This table covers 12 crystals that contain calcium. It shows shear modulus and elastic constant C11. Each value is a PET-MAD-S 1.6 result from UPET.

```
crystal    structure  shear modulus (GPa)  C11 (GPa)
Ca2BiCl         P3m1                 4.84       37.0
Ca3Br4F2      I4/mmm                 7.75       34.7
NaCaLaI6        P312                 9.02       29.2
Ca2AsCl         P3m1                 9.66       62.4
CaPdBr6          R-3                12.32       42.6
Ba2CaWSe6       I4/m                12.69       69.9
CaLiY6         P-6m2                13.87       51.4
CaCd       CsCl type                20.08       49.0
Ca3PI3         Pm-3m                22.05       77.6
CaCd2SbP        P3m1                26.86       93.0
CaPbF4        P4/mmm                30.18      112.6
CaMgNF         I-4m2                54.70      178.9
```

CaMgNF has the highest shear modulus in the table, at 54.70 GPa. Ca2BiCl has the lowest shear modulus, at 4.84 GPa. There is a tendency here. Crystals with a higher elastic constant C11 mostly show a higher shear modulus too. Take Ca2BiCl and NaCaLaI6. Ca2BiCl has the higher elastic constant C11, 37.0 GPa against 29.2 GPa. But its shear modulus is lower, 4.84 GPa against 9.02 GPa.